Calculated substitution energy and maximum gap near the Fermi level of sulfur-doped crystals

The table below collects the substitution energy and maximum gap near the Fermi level of 11 sulfur-doped crystals, all of them calculated with PBEsol in VASP 6.6.1.

```
crystal     crystal structure                     defect  substitution energy (eV)  max. gap near the Fermi level (eV)
LiCrPBr                  P3m1  S-doped, cell of 36 atoms                      0.10                                 0.3
Ga3As2P                  P3m1  S-doped, cell of 24 atoms                      0.40                                 0.4
Al2GaIn2P5                R3m  S-doped, cell of 30 atoms                      0.34                                 0.6
Cs2PdBr4               P4/mmm  S-doped, cell of 28 atoms                      2.06                                 0.7
Al5GaAs6                 Pmm2  S-doped, cell of 24 atoms                      0.17                                 1.2
MoBi6O12                  R-3  S-doped, cell of 38 atoms                      2.96                                 1.6
AlP                  wurtzite  S-doped, cell of 36 atoms                      0.33                                 1.8
TiBi2O5                Cmc2_1  S-doped, cell of 32 atoms                      2.70                                 2.5
NbGaO4                   C2/m  S-doped, cell of 36 atoms                      4.10                                 2.5
YGaO3                    Pnma  S-doped, cell of 40 atoms                      4.45                                 3.3
Cs5RbCl6                P-3m1  S-doped, cell of 36 atoms                      3.53                                 3.7
```

The maximum gap near the Fermi level broadly follows the substitution energy, so that crystals whose substitution energy is higher tend to have a maximum gap near the Fermi level that is larger too. A departure from this tendency is seen for S-doped Ga3As2P and S-doped Al5GaAs6. Of the two, S-doped Ga3As2P has the higher substitution energy, 0.40 eV compared with 0.17 eV, whereas its maximum gap near the Fermi level, 0.4 eV, is smaller than the 1.2 eV of S-doped Al5GaAs6. Throughout, the defects carry no charge, and their energies are referred to the pure elements as the source and sink of atoms.